For 10 crystals that contain oxygen, the density, band gap and mean nearest-neighbour distance were computed at the optB86b-vdW+U level with VASP. The table gives the results. Mean atomic masses are taken from the formulas and do not depend on the calculations.

| crystal | structure | density (g/cm³) | mean atomic mass (u) | band gap (eV) | mean nearest-neighbour distance (Å) |
|---|---|---|---|---|---|
| CeO2 | fluorite | 6.97 | 57.4 | 2.3 | 2.3704 |
| BaSn2PbO6 | Pmm2 | 7.95 | 67.8 | 0.9 | 2.1940 |
| GaAgO2 | P4/mmm | 6.79 | 52.4 | 0.0 | 2.0741 |
| GaHgO2 | P4mm | 8.50 | 75.6 | 0.0 | 2.0662 |
| SiPb6O8 | F-43m | 7.82 | 93.3 | 2.1 | 2.0205 |
| GaCuO2 | P4mm | 5.45 | 41.3 | 0.0 | 1.9864 |
| LiGaO2 | P4mm | 3.44 | 27.2 | 0.0 | 1.8978 |
| GaCuO2 | P6_3/mmc | 6.18 | 41.3 | 1.2 | 1.8900 |
| AlCuO2 | P6_3/mmc | 5.07 | 30.6 | 2.2 | 1.8746 |
| SiGe6O8 | F-43m | 4.05 | 39.5 | 2.4 | 1.8497 |

CeO2 reaches the largest mean nearest-neighbour distance in the table (2.3704 Å), while SiGe6O8 has the smallest (1.8497 Å). As the density grows, the mean nearest-neighbour distance tends to grow with it, though not in every case. An exception appears between GaHgO2 (density 8.50 g/cm³, mean nearest-neighbour distance 2.0662 Å) and CeO2 (density 6.97 g/cm³, mean nearest-neighbour distance 2.3704 Å). The density is higher for GaHgO2, but its mean nearest-neighbour distance is smaller.